### Calculated outward shift of the neighbours, maximum shift of a host atom and defect formation energy for point defects in crystals that contain carbon

This page lists the outward shift of the neighbours, maximum shift of a host atom and defect formation energy of 6 point defects in crystals that contain carbon. I calculated all values with PET-OMat-S in UPET.

```
crystal    crystal structure                                              defect  mean outward shift of neighbours (Å)  max. shift of a host atom (Å)  defect formation energy (eV)
Si4Ge3C                P-43m                  Ge-on-C antisite, cell of 64 atoms                                 0.407                          0.407                          −1.4
TaNbCN                  P3m1                        Ta vacancy, cell of 35 atoms                                 0.173                          0.181                           1.8
WMoSiC                  P3m1                         W vacancy, cell of 35 atoms                                 0.112                          0.149                           2.3
Hf4BC3                 Pm-3m  Hf vacancy (next to 2 B and 4 C), cell of 31 atoms                                 0.090                          0.124                           8.5
Ta6CN2                  P312                        Ta vacancy, cell of 26 atoms                                 0.020                          0.119                           3.3
Hf2Ti2CN3               R-3m                         C vacancy, cell of 31 atoms                                 0.045                          0.048                           1.9
```

Of all entries, the Hf vacancy in Hf4BC3 has the highest defect formation energy, at 8.5 eV, and the Ge-on-C antisite in Si4Ge3C has the lowest, at −1.4 eV. Where the defect formation energy is higher, the outward shift of the neighbours is usually smaller. The W vacancy in WMoSiC does not fit the trend. Compared with the C vacancy in Hf2Ti2CN3, its defect formation energy is higher (2.3 eV against 1.9 eV), while its outward shift of the neighbours is larger (0.112 Å against 0.045 Å).

The defects are neutral, and their energies are for atoms exchanged with the pure elements.